### Volume per atom, density and band gap in crystals with the antifluorite structure

For 9 crystals with the antifluorite structure I computed the volume per atom, density and band gap using WC as implemented in Quantum ESPRESSO 7.5. The values are collected below. Mean atomic masses follow from the formulas and are given here only for comparison.

```json
[
  {"crystal": "Rb2Te", "mean atomic mass (u)": 100, "volume per atom (Å³)": 50.2, "density (g/cm³)": 3.294, "band gap (eV)": 2.0},
  {"crystal": "Rb2Se", "mean atomic mass (u)": 83, "volume per atom (Å³)": 41.9, "density (g/cm³)": 3.301, "band gap (eV)": 1.9},
  {"crystal": "Rb2O", "mean atomic mass (u)": 62, "volume per atom (Å³)": 25.0, "density (g/cm³)": 4.138, "band gap (eV)": 1.5},
  {"crystal": "In2Au", "mean atomic mass (u)": 142, "volume per atom (Å³)": 23.4, "density (g/cm³)": 10.076, "band gap (eV)": 0.0},
  {"crystal": "Li2Te", "mean atomic mass (u)": 47, "volume per atom (Å³)": 22.5, "density (g/cm³)": 3.480, "band gap (eV)": 2.3},
  {"crystal": "In2Pt", "mean atomic mass (u)": 142, "volume per atom (Å³)": 21.7, "density (g/cm³)": 10.815, "band gap (eV)": 0.0},
  {"crystal": "Li2Se", "mean atomic mass (u)": 31, "volume per atom (Å³)": 17.5, "density (g/cm³)": 2.931, "band gap (eV)": 2.8},
  {"crystal": "Li2S", "mean atomic mass (u)": 15, "volume per atom (Å³)": 15.2, "density (g/cm³)": 1.670, "band gap (eV)": 3.2},
  {"crystal": "Li2O", "mean atomic mass (u)": 10, "volume per atom (Å³)": 8.1, "density (g/cm³)": 2.052, "band gap (eV)": 4.9}
]
```

Where the mean atomic mass is higher, the volume per atom tends to be larger too, with some exceptions. Compare In2Pt with Rb2O: the first has the higher mean atomic mass (142 u against 62 u) and still the smaller volume per atom (21.7 Å³ against 25.0 Å³). Averaged over the 3 crystals that contain rubidium, the volume per atom is 39.0 Å³. For the rest it is 18.1 Å³. Along Li2O 8.1 Å³, Li2S 15.2 Å³, Li2Se 17.5 Å³, Li2Te 22.5 Å³, each step down the group raises the volume per atom.